This table gives the mean nearest-neighbour distance, formation energy and density of 12 crystals of three elements. The values come from PET-OMat-S calculations run in UPET. The column with the mean atomic mass comes from the formula alone.

```
crystal   structure  mean nearest-neighbour distance (Å)  formation energy (eV/atom)  mean atomic mass (u)  density (g/cm³)
LiBS2           R3m                               1.9693                     −0.5407                    20              2.2
ScAlN2           Pm                               2.1014                     −1.5306                    25              4.1
MgGeN2       Pna2_1                               1.9294                     −0.6323                    31              4.3
ZrTiSi4         P-1                               2.5280                     −0.5678                    42              4.4
HfTi3Si4     Pmc2_1                               2.5063                     −0.7653                    54              5.8
NbV2Al         Ama2                               2.5120                     −0.1212                    55              6.1
HfTiSi2        Pmmm                               2.6805                     −0.4687                    71              7.2
NbAlFe2     Heusler                               2.5628                     −0.3679                    58              7.4
Pb2TeSe        Pmmm                               3.1491                     −0.4785                   155              7.9
Ga4CuAu      Pmn2_1                               2.6247                     −0.0970                    90              8.6
Cu2AgSn        Pmm2                               2.7487                      0.0513                    88              9.0
Ta4Co7Ni       C2/m                               2.5072                     −0.2277                   100             13.1
```

Crystals with a higher density mostly have a higher formation energy as well. This is a tendency, and exceptions occur. Against the trend, the formation energy of HfTi3Si4 is lower than that of LiBS2, at −0.7653 eV/atom against −0.5407 eV/atom. This holds although the density of HfTi3Si4 is higher, at 5.8 g/cm³ against 2.2 g/cm³. The formation energy ranges from −1.5306 eV/atom for ScAlN2 to 0.0513 eV/atom for Cu2AgSn.